### Crystals that contain arsenic: band gaps

This table gathers calculated band gaps for 12 crystals that contain arsenic. The calculations were done in VASP 6.6.1 with HSE03. The crystal structures had been relaxed with PBEsol before these calculations. The column with the mean atomic mass needs no calculation, since the formula fixes it.

| crystal | mean atomic mass (u) | band gap (eV) |
|---|---|---|
| Al4SbAsP2 (Pmm2) | 46 | 1.022 |
| Al4AsP3 (Amm2) | 34 | 1.842 |
| AlIn2Sb2As (P3m1) | 96 | 0.155 |
| GaAlAs2 (I-42d) | 62 | 1.935 |
| Ga3SbAs2 (I-4m2) | 80 | 0.732 |
| AlSbAs2 (P3m1) | 75 | 0.000 |
| Al5As3P2 (Cm) | 42 | 1.931 |
| LiMgAs (half-Heusler) | 35 | 1.801 |
| AlCuAsCl (R3m) | 50 | 2.084 |
| Ga2InAs3 (P6_3mc) | 80 | 0.522 |
| GaTlAsP (Pmm2) | 95 | 0.000 |
| Ga3InAs2P2 (Cm) | 67 | 1.478 |

If we split the table, the 4 crystals that contain antimony come to a mean band gap of 0.477 eV, compared with 1.449 eV for the others. The band gap and the mean atomic mass mostly move in opposite directions here. GaAlAs2 and LiMgAs go against this. Although GaAlAs2 has the larger band gap of the two, 1.935 eV against 1.801 eV, its mean atomic mass is higher, 62 u against 35 u.